**Density and volume per atom of crystals of three elements**

We calculated the density and volume per atom of 8 crystals of three elements with PBE, running the calculations in the unnamed plane-wave code. The table gathers the results. The mean atomic mass is listed for convenience. It is taken from the formula, not from the calculations.

| crystal | structure | mean atomic mass (u) | density (g/cm³) | volume per atom (Å³) |
|---|---|---|---|---|
| AlBP2 | Cm | 25 | 2.6 | 15.89 |
| CoNi2B3 | Cmcm | 35 | 7.2 | 7.98 |
| NiRuSi4 | P4/mmm | 45 | 5.3 | 14.26 |
| LuRuB4 | Pbam | 53 | 9.0 | 9.86 |
| K6BiSb | P-6m2 | 71 | 2.6 | 45.37 |
| HfZn2Ge | P4/mmm | 95 | 9.5 | 16.61 |
| BaMnSb2 | I4/mmm | 109 | 5.9 | 30.51 |
| Cd2PdPt | C2/m | 132 | 12.3 | 17.77 |

Scanning the volume per atom column, you will find the largest value for K6BiSb, at 45.37 Å³, and the smallest for CoNi2B3, at 7.98 Å³. A crystal with a higher mean atomic mass will, more often than not, also have a larger volume per atom.

The trend breaks for LuRuB4 and AlBP2: LuRuB4 has a higher mean atomic mass (53 u, against 25 u for AlBP2), but the volume per atom of LuRuB4 is smaller, at 9.86 Å³ against 15.89 Å³. We can also point to Cd2PdPt and K6BiSb as an exception. The values of mean atomic mass are 132 u and 71 u, so Cd2PdPt has the higher mean atomic mass. Its volume per atom, though, is smaller than that of K6BiSb, with 17.77 Å³ against 45.37 Å³. Averaged over the 3 crystals that contain boron, the volume per atom is 11.24 Å³, compared with 24.90 Å³ for the remaining crystals.